For 9 point defects in crystals that contain indium, the maximum atomic spin moment and maximum shift of a host atom given here were obtained from PBE calculations carried out with VASP 6.6.1.

| crystal | crystal structure | defect | max. spin moment of an atom (μB) | max. shift of a host atom (Å) |
|---|---|---|---|---|
| MnInNi2 | Heusler | Ni-on-Mn antisite, cell of 32 atoms | 3.609 | 0.0 |
| GaIn5N6 | P3m1 | In vacancy (site 2 of 5), cell of 35 atoms | 0.507 | 0.3 |
| Sc3InO6 | R3 | In vacancy, cell of 39 atoms | 0.453 | 0.3 |
| InN | zinc blende | In vacancy, cell of 31 atoms | 0.432 | 0.3 |
| ScInO3 | R32 | Sc vacancy, cell of 39 atoms | 0.395 | 0.3 |
| InBSbP | R3m | P vacancy, cell of 27 atoms | 0.248 | 0.4 |
| In3AsP2 | I-4m2 | P interstitial, cell of 31 atoms | 0.146 | 1.0 |
| Sc6InN7 | Immm | Sc vacancy (site 1 of 3), cell of 27 atoms | 0.117 | 0.2 |
| InNi6As | P4/mmm | In-on-As antisite, cell of 32 atoms | 0.091 | 0.1 |

Of all the crystals in the table, the P interstitial in In3AsP2 shows the largest maximum shift of a host atom (1.0 Å) and the Ni-on-Mn antisite in MnInNi2 the smallest (0.0 Å). No consistent pattern links the maximum atomic spin moment to the maximum shift of a host atom among the crystals listed.